Table of mean nearest-neighbour distance and formation energy for crystals that contain titanium

The table lists the mean nearest-neighbour distance and formation energy of 15 crystals that contain titanium, calculated with PBE in GPAW. Unlike the other columns, the mean atomic mass was derived from the formula.

```
crystal     structure  mean nearest-neighbour distance (Å)  mean atomic mass (u)  formation energy (eV/atom)
TiAl2W           Pmmm                                 2.72                    71                       -0.22
TiGaNiCu         P4mm                                 2.57                    60                       -0.27
Ti2ZnSi          Pmmm                                 2.74                    47                       -0.40
Ti2Al3C4     P6_3/mmc                                 2.05                    25                       -0.43
TiMoSi4          Cmme                                 2.63                    43                       -0.44
Ti2WMoSi4          Pm                                 2.53                    61                       -0.45
Ti6AlBSb          P-6                                 2.55                    50                       -0.45
TiIr2W         P4/mmm                                 2.75                   154                       -0.52
TiTaC             R3m                                 2.14                    80                       -0.61
Li4TiS4         I-42m                                 2.37                    23                       -1.35
PbTiO3            R3m                                 1.99                    61                       -2.27
HfTi2Pb3O9      P-3m1                                 2.11                    69                       -2.33
Ba2TiSnO6        Pmm2                                 2.15                    54                       -2.62
TiO2           P6_222                                 1.82                    27                       -2.99
KLaTi2O6         Amm2                                 2.07                    37                       -3.03
```

With some exceptions, the crystals with a larger mean nearest-neighbour distance are also those with a higher formation energy. Compared with Ti2Al3C4, Li4TiS4 has a larger mean nearest-neighbour distance (2.37 Å against 2.05 Å) and nevertheless a lower formation energy (-1.35 eV/atom against -0.43 eV/atom). With 2.75 Å, the mean nearest-neighbour distance of TiIr2W is the largest in the set. With 1.82 Å, that of TiO2 is the smallest.

It cannot be concluded from these calculations that all of the crystals can be made. Some have not been realized outside computation.